## Calculated mean nearest-neighbour distance and Fermi velocity for crystals of space group P4_2/mmc

This table contains calculated values of the mean nearest-neighbour distance and Fermi velocity for 6 crystals of space group P4_2/mmc. The calculations were made with PBE in Quantum ESPRESSO.

```
crystal	mean nearest-neighbour distance (Å)	mean Fermi velocity (×10⁵ m/s)
CuS	2.3027	6.1
CuSe	2.4313	7.2
ZrH	2.0455	3.5
CoO	1.8789	1.5
MoH	1.8352	4.9
NiH	1.6651	3.3
```

Crystals with a higher Fermi velocity tend to have a larger mean nearest-neighbour distance as well. MoH does not follow this tendency. Compared with ZrH, it has the higher Fermi velocity (4.9 ×10⁵ m/s against 3.5 ×10⁵ m/s), but the smaller mean nearest-neighbour distance (1.8352 Å against 2.0455 Å). A mean nearest-neighbour distance of 2.4313 Å is calculated for CuSe, the largest value in the table. The smallest, 1.6651 Å, belongs to NiH.